# Crystals of space group P4/mmm that contain platinum: degree of spin polarisation near the Fermi level, density of states near the Fermi level and net spin moment per atom

The table lists the degree of spin polarisation near the Fermi level, density of states near the Fermi level and net spin moment per atom of 6 crystals of space group P4/mmm that contain platinum, calculated with PW91 in GPAW. Relaxation of the structures was done separately, with PBEsol. Mean atomic masses are taken from the formulas, not from the calculations.

| crystal | mean atomic mass (u) | degree of spin polarisation (%) | DOS within 0.2 eV of the Fermi level (states/eV per atom) | net moment per atom (μB) |
|---|---|---|---|---|
| MnNi6Pt | 75.27 | 28.98 | 1.53 | 0.8 |
| Fe6CoPt | 73.64 | 32.71 | 0.66 | 2.2 |
| FePt | 125.46 | 35.85 | 0.62 | 1.6 |
| Fe3Pt | 90.65 | 53.19 | 1.00 | 2.1 |
| Co6NiPt | 75.92 | 69.14 | 1.09 | 1.4 |
| Co6PdPt | 81.89 | 71.95 | 1.13 | 1.4 |

In most cases, the crystals with the larger net spin moment per atom have the lower density of states near the Fermi level. Against this tendency, Fe6CoPt has a larger net spin moment per atom than FePt (2.2 μB against 1.6 μB) and yet a higher density of states near the Fermi level (0.66 states/eV per atom against 0.62 states/eV per atom).